Crystals of space group P4/mmm compared by minimum optical phonon frequency, volume per atom and formation energy

Below are minimum optical phonon frequency, volume per atom and formation energy of 14 crystals of space group P4/mmm, calculated with SevenNet-0 using SevenNet.

| crystal | min. optical phonon at Γ (cm⁻¹) | volume per atom (Å³) | formation energy (eV/atom) |
|---|---|---|---|
| La6InHgC2 | 32.28 | 28.7 | -0.3618 |
| K2SnPbF6 | -150.20 | 21.9 | -2.4205 |
| Ba2HgPdO4 | 15.70 | 20.3 | -1.5638 |
| Cs2ScTa2O8 | -257.41 | 17.6 | -2.4011 |
| Ca2TaBiO6 | -254.03 | 15.1 | -2.1949 |
| NbInGe2O6 | -351.33 | 13.8 | -1.3059 |
| TiTaCo2 | 54.66 | 13.6 | -0.2769 |
| NbCo2Ru | 90.28 | 13.0 | -0.1114 |
| Ru2Ge3SnO9 | -245.84 | 12.6 | -0.7318 |
| ZrSiGe2O6 | -366.89 | 12.2 | -1.7843 |
| TiAlBi2O6 | -163.30 | 11.9 | -2.0143 |
| LuYTi2O6 | -308.96 | 11.7 | -2.9222 |
| HfMoN2 | -242.73 | 11.0 | -0.9396 |
| CoNi | 177.54 | 10.8 | 0.0403 |

CoNi tops the table in minimum optical phonon frequency with 177.54 cm⁻¹, while ZrSiGe2O6 sits at the bottom with -366.89 cm⁻¹. Crystals with a higher formation energy mostly have a higher minimum optical phonon frequency too. Compare NbInGe2O6 and K2SnPbF6: the formation energy of NbInGe2O6 is higher (-1.3059 eV/atom against -2.4205 eV/atom), while its minimum optical phonon frequency is lower (-351.33 cm⁻¹ against -150.20 cm⁻¹). Ru2Ge3SnO9 is likewise an exception. Compared with Ba2HgPdO4, it has the higher formation energy (-0.7318 eV/atom against -1.5638 eV/atom), while its minimum optical phonon frequency (-245.84 cm⁻¹) is lower than that of Ba2HgPdO4 (15.70 cm⁻¹). The minimum optical phonon frequency averages 107.49 cm⁻¹ over the 3 crystals that contain cobalt and -208.43 cm⁻¹ over the rest. Where the table lists a negative frequency, read it as imaginary. The structure is then not stable in this form.